The table lists the lattice parameter a and density of 17 crystals of space group Fm-3m that contain oxygen, calculated with MACE-MPA-0 in MACE.

\begin{tabular}{lrr}
\hline
crystal & a (Å) & density (g/cm³) \\
\hline
TiTaPb2O6 & 8.0952 & 9.3 \\
NbSnPb2O6 & 8.2494 & 8.5 \\
Ba2MgIrO6 & 8.1997 & 7.1 \\
Ba2LuNbO6 & 8.4533 & 7.0 \\
Ba2MgWO6 & 8.2280 & 6.9 \\
La2TiFeO6 & 7.9432 & 6.3 \\
TiCd2SiO6 & 7.4867 & 6.3 \\
Ba2NbAlO6 & 8.0523 & 6.2 \\
NaLaSn2O6 & 8.1392 & 6.1 \\
WTeO6 & 7.6682 & 6.0 \\
Ba2MgMoO6 & 8.2017 & 5.9 \\
Sr2CaOsO6 & 8.3130 & 5.8 \\
Ca2TiReO6 & 7.8578 & 5.6 \\
LaYSc2O6 & 8.0913 & 5.2 \\
Mg2ZrPbO6 & 8.3110 & 5.1 \\
NaCa2OsO6 & 8.0503 & 5.0 \\
ScMn2SbO6 & 8.0351 & 4.8 \\
\hline
\end{tabular}

Of all entries, TiTaPb2O6 reaches the highest density (9.3 g/cm³) and ScMn2SbO6 the lowest (4.8 g/cm³). In this table, the density and the lattice parameter a show no clear relation. The 3 crystals that contain lead have a mean density of 7.6 g/cm³, the others one of 6.0 g/cm³. Such calculations leave open whether all of these crystals can be made. A few exist only on paper.